## Calculated band gaps of crystals that contain cadmium

Calculated values of band gaps are reported here for 9 crystals that contain cadmium. They were obtained with VASP 6.6.1 at the AM05 level. Prior to these calculations, the geometries were optimised with r2SCAN. We note that the mean atomic mass follows from the composition and was not computed.

```
crystal         structure  mean atomic mass (u)  band gap (eV)
CdSnO3                R-3                  55.8          1.185
Cd2SnO4              Pbam                  58.2          0.572
CdS              wurtzite                  72.2          1.159
BeCd5Te4Se2          P3m1                 103.3          0.275
MgCd5Te4Se2          P3m1                 104.6          0.454
AlCdBiTe              R3m                 119.0          0.000
Cd5HgTe4Se2          P3m1                 119.2          0.000
CdTe          zinc blende                 120.0          0.637
Cd2Hg6Te6SeS           Pm                 144.1          0.000
```

AlCdBiTe (119.0 u) and CdTe (120.0 u) differ little in mean atomic mass. Their band gaps, 0.000 eV and 0.637 eV, are however clearly distinct. On the whole, the band gap tends to be smaller where the mean atomic mass is higher. The trend does not hold for CdTe and BeCd5Te4Se2. The mean atomic mass is higher for CdTe (120.0 u) than for BeCd5Te4Se2 (103.3 u), but the band gap of CdTe, 0.637 eV, is larger than the 0.275 eV of BeCd5Te4Se2. Taking the 6 entries that contain tellurium separately, we obtain a mean band gap of 0.228 eV, against 0.972 eV for the rest of the table.